Carbon-doped crystals: change in volume per atom, substitution energy and maximum gap near the Fermi level

All 8 carbon-doped crystals in the table were run with PBE in VASP 6.6.1, and the columns give change in volume per atom, substitution energy and maximum gap near the Fermi level.

\begin{tabular}{lrrrrr}
\hline
crystal & crystal structure & defect & change in volume (\%) & substitution energy (eV) & max. gap near the Fermi level (eV) \\
\hline
GaAl3N4 & Pm & C-doped, cell of 32 atoms & 1.06 & 4.38 & 2.73 \\
GaAlN2 & Cm & C-doped, cell of 36 atoms & 0.86 & 4.09 & 2.40 \\
Zr3Sn3N8 & R-3m & C-doped, cell of 28 atoms & 0.92 & 3.19 & 1.31 \\
AlAs & zinc blende & C-doped, cell of 32 atoms & -4.14 & 2.03 & 1.30 \\
Ga5InN6 & R3 & C-doped, cell of 24 atoms & 0.82 & 3.02 & 1.17 \\
ScAlN2 & R-3m & C-doped, cell of 28 atoms & 0.95 & 3.84 & 0.54 \\
Al3GaSb2P2 & P-4m2 & C-doped, cell of 32 atoms & -3.51 & 2.09 & 0.35 \\
B2PN & Cm & C-doped, cell of 24 atoms & -0.12 & 1.08 & 0.24 \\
\hline
\end{tabular}

By and large, the substitution energy is higher for crystals whose maximum gap near the Fermi level is larger. Not every crystal follows the trend. For C-doped AlAs the maximum gap near the Fermi level is 1.30 eV, larger than the 0.54 eV of C-doped ScAlN2, and still its substitution energy (2.03 eV) is lower than that of C-doped ScAlN2 (3.84 eV). If you take the 4 crystals that contain gallium, their maximum gap near the Fermi level averages 1.66 eV, while the rest come to 0.85 eV.

Each defect is neutral, and the energies assume atoms are exchanged with the pure elements.